**Calculated maximum zone-centre phonon frequency without LO shift and formation energy across crystals that contain lanthanum**

Below are 9 crystals that contain lanthanum. For each one the table gives the maximum zone-centre phonon frequency without LO shift and formation energy, as calculated with PBEsol in VASP.

| crystal | max. phonon at Γ, no LO shift (cm⁻¹) | formation energy (eV/atom) |
|---|---|---|
| LaBi (rock salt) | 109.5 | -1.0640 |
| K2LaLuTe4 (C2/m) | 148.4 | -1.3775 |
| LaGa3Rh (I4mm) | 240.8 | -0.7140 |
| LaAl2Ag (P4/nmm) | 243.3 | -0.2262 |
| K2LaAlTe4 (C2/m) | 244.1 | -0.9823 |
| LaRhSi3 (I4mm) | 369.1 | -0.9140 |
| LiLaO2 (R-3m) | 425.2 | -2.7969 |
| La4Zr3O12 (R-3) | 735.2 | -3.5709 |
| LaAlH6 (R-3m) | 1622.5 | -0.3862 |

For formation energy, the extremes are LaAl2Ag (-0.2262 eV/atom), with the highest value, and La4Zr3O12 (-3.5709 eV/atom), with the lowest value. In this table, formation energy and maximum zone-centre phonon frequency without LO shift show no clear relation to each other. A mean formation energy of -0.5316 eV/atom applies to the 3 crystals that contain aluminium, against -1.7395 eV/atom for all other entries.